The following table gives volume per atom, minimum optical phonon frequency and maximum zone-centre phonon frequency without LO shift for 10 crystals of space group Fm-3m. The values were obtained from PBE calculations performed with VASP.

```
crystal     volume per atom (Å³)  min. optical phonon at Γ (cm⁻¹)  max. phonon at Γ, no LO shift (cm⁻¹)
Ba3Sb                     42.297                             36.5                                  78.2
Cs2CuAsBr6                31.710                            -36.0                                 151.4
Fe3Pb                     14.496                            143.8                                 212.8
AlNi3                     11.405                            180.6                                 317.0
Li3Cd                     18.313                            172.4                                 343.4
TiNiF6                    14.723                            -43.2                                 641.1
TiSnPb2O6                 13.258                           -132.1                                 764.5
SrTi2SnO6                 12.272                           -172.2                                 792.0
HfTiGe2O6                 12.680                           -249.6                                 869.2
Ca2OsH6                   10.541                            163.6                                1928.2
```

Among the crystals listed, Ba3Sb has the largest volume per atom (42.297 Å³) and Ca2OsH6 the smallest (10.541 Å³). The table shows maximum zone-centre phonon frequency without LO shift and volume per atom moving in opposite directions: where the maximum zone-centre phonon frequency without LO shift is higher, the volume per atom is mostly smaller. TiSnPb2O6 and AlNi3 run against this tendency. The maximum zone-centre phonon frequency without LO shift of TiSnPb2O6 is higher (764.5 cm⁻¹ against 317.0 cm⁻¹), yet its volume per atom is larger (13.258 Å³ against 11.405 Å³). Where the table lists a phonon frequency below zero, the value should be read as imaginary. Such a frequency means the structure is unstable in this form.